## Comparing point defects in crystals that contain silicon by gap between filled and empty levels and maximum shift of a host atom

This page gives calculated gap between filled and empty levels and maximum shift of a host atom for 15 point defects in crystals that contain silicon. The calculations were done in tblite 0.8.0 at the GFN1-xTB level.

```
crystal    crystal structure                                                                                     defect  gap between filled and empty levels (eV)  max. shift of a host atom (Å)
Si7Ge                  P-4m2                    O interstitial, −3% biaxial strain in the (001) plane, cell of 33 atoms                                      0.17                          0.539
Si7SnC8                   Cm                                                  C vacancy (site 5 of 8), cell of 31 atoms                                      0.32                          0.416
TiSi4C5                  R3m                                                 Si vacancy (site 1 of 4), cell of 39 atoms                                      0.35                          0.415
Si5SnC6                   C2                                           C-on-Si antisite (site 1 of 3), cell of 36 atoms                                      1.94                          0.284
Si3Ge5                  Pmm2       Ge vacancy (site 3 of 4), +0.75% biaxial strain in the (100) plane, cell of 31 atoms                                      0.00                          0.272
Si4Ge3Sn                P3m1                                                        Si-on-Sn antisite, cell of 32 atoms                                      0.00                          0.212
Si4Ge7Sn                P3m1                                          Si-on-Ge antisite (site 4 of 7), cell of 48 atoms                                      0.00                          0.175
SiGe5                   Imm2                                       Ge vacancy (next to 3 Ge and 1 Si), cell of 29 atoms                                      0.00                          0.169
Si3Ge7                   R3m                                                 Si vacancy (site 2 of 3), cell of 29 atoms                                      0.00                          0.168
Si9Ge3N16                 P1                                          Ge-on-Si antisite (site 9 of 9), cell of 28 atoms                                      3.94                          0.130
Si2GeN4                  R3m                                          Si-on-Ge antisite (6-fold site), cell of 28 atoms                                      2.89                          0.116
SiGe7                   Amm2                                                               Si vacancy, cell of 31 atoms                                      0.00                          0.113
GeSiC2                  P3m1  Si-on-Ge antisite (site 1 of 2), −1% biaxial strain in the (0001) plane, cell of 32 atoms                                      2.23                          0.079
Si2Ge                     Cm                                          Si-on-Ge antisite (site 3 of 4), cell of 36 atoms                                      0.29                          0.065
SiGe2                   P3m1                                          Ge-on-Si antisite (site 1 of 2), cell of 24 atoms                                      0.28                          0.035
```

There is no clear pattern linking the maximum shift of a host atom to the gap between filled and empty levels in this table.